The table below lists the volume per atom and density of states near the Fermi level of 7 crystals that contain niobium, calculated with LDA in the unnamed code. It should be kept in mind that the mean atomic mass follows from the formula and is therefore not an outcome of the calculations.

| crystal | structure | volume per atom (Å³) | DOS within 0.2 eV of the Fermi level (states/eV per atom) | mean atomic mass (u) |
|---|---|---|---|---|
| NbSbTe4 | P-6m2 | 27.20 | 0.88 | 120.8 |
| Nb3Ge2Sn2C3 | R3m | 17.19 | 0.69 | 69.7 |
| Nb2Si3Sn2C3 | R3m | 15.00 | 0.57 | 54.4 |
| TiNbO4 | Cmmm | 10.76 | 0.55 | 34.1 |
| ZrNbSiN | R3m | 14.18 | 0.38 | 56.6 |
| NbN | wurtzite | 12.66 | 0.29 | 53.5 |
| NbN | P-62m | 11.06 | 0.14 | 53.5 |

Of the crystals in the table, NbSbTe4 has the highest density of states near the Fermi level (0.88 states/eV per atom) and NbN (P-62m) the lowest (0.14 states/eV per atom). Crystals with a larger volume per atom tend to have a higher density of states near the Fermi level as well, although the relation is not strict. Compared with TiNbO4, NbN (wurtzite) has the larger volume per atom (12.66 Å³ against 10.76 Å³) and nevertheless the lower density of states near the Fermi level (0.29 states/eV per atom against 0.55 states/eV per atom), contrary to the tendency. Separating the 3 crystals that contain nitrogen from the remainder gives mean values of the density of states near the Fermi level of 0.27 states/eV per atom and 0.67 states/eV per atom, respectively.